Data on Poisson's ratio and birefringence for crystals of three elements

For each of 12 crystals of three elements, the table gives Poisson's ratio and birefringence. The values come from calculations with PBEsol, carried out in VASP.

| crystal | Poisson's ratio | birefringence, extraordinary less ordinary index |
|---|---|---|
| Ca3SeS2 (P-3m1) | 0.225 | −0.0056 |
| B12AsP (R3m) | 0.150 | 0.0213 |
| CaPb3Te4 (Pm-3m) | 0.266 | 0.0000 |
| Mg3Zn2O5 (R-3m) | 0.271 | −0.0207 |
| ZnBeS2 (P6_3mc) | 0.277 | 0.0570 |
| ScAsO4 (I4_1/amd) | 0.300 | 0.1794 |
| SrCa3O4 (Pm-3m) | 0.226 | 0.0000 |
| NaLiCl2 (P4/mmm) | 0.246 | 0.0000 |
| Na4BrCl3 (Pm-3m) | 0.259 | 0.0000 |
| HfIrSb (half-Heusler) | 0.306 | 0.0000 |
| Li2CdCl4 (spinel) | 0.358 | 0.0000 |
| SrZrO3 (P4/mbm) | 0.246 | 0.0171 |

Sorting the entries by birefringence does not bring the Poisson's ratio into any clear order.